**Density and mean nearest-neighbour distance across crystals of space group P4/mmm**

Values for density and mean nearest-neighbour distance of 15 crystals of space group P4/mmm come from MACE-MPA-0 calculations run in MACE. The mean atomic mass is not a computed result, it follows from the formula.

| crystal | mean atomic mass (u) | density (g/cm³) | mean nearest-neighbour distance (Å) |
|---|---|---|---|
| Mg14MnCuO16 | 22.3 | 3.792 | 2.12 |
| CaCuS2 | 41.9 | 3.431 | 2.49 |
| MnAl2Ni3 | 47.5 | 6.448 | 2.51 |
| La2TiInO6 | 53.7 | 6.650 | 2.16 |
| ZnSnO2 | 54.0 | 6.498 | 2.30 |
| Zn6Cu2CO | 54.7 | 6.536 | 2.18 |
| Mn3GaCo4 | 58.8 | 8.204 | 2.49 |
| MgIn | 69.6 | 4.908 | 3.19 |
| InAgO | 79.6 | 7.645 | 2.31 |
| TaInPb2O6 | 80.6 | 9.356 | 2.18 |
| BaSnTeO2 | 83.1 | 5.826 | 2.58 |
| Nb2Ru9Mo | 99.3 | 11.079 | 2.74 |
| GePbSe2 | 109.4 | 6.782 | 2.99 |
| MnIr | 123.6 | 15.031 | 2.65 |
| HfW | 181.2 | 15.987 | 2.80 |

MgIn has the largest mean nearest-neighbour distance (3.19 Å), Mg14MnCuO16 the smallest (2.12 Å). Crystals with a larger mean nearest-neighbour distance mostly have a higher mean atomic mass too. MnAl2Ni3 and TaInPb2O6 go against this: MnAl2Ni3 has the larger mean nearest-neighbour distance (2.51 Å vs 2.18 Å), yet its mean atomic mass is lower (47.5 u vs 80.6 u).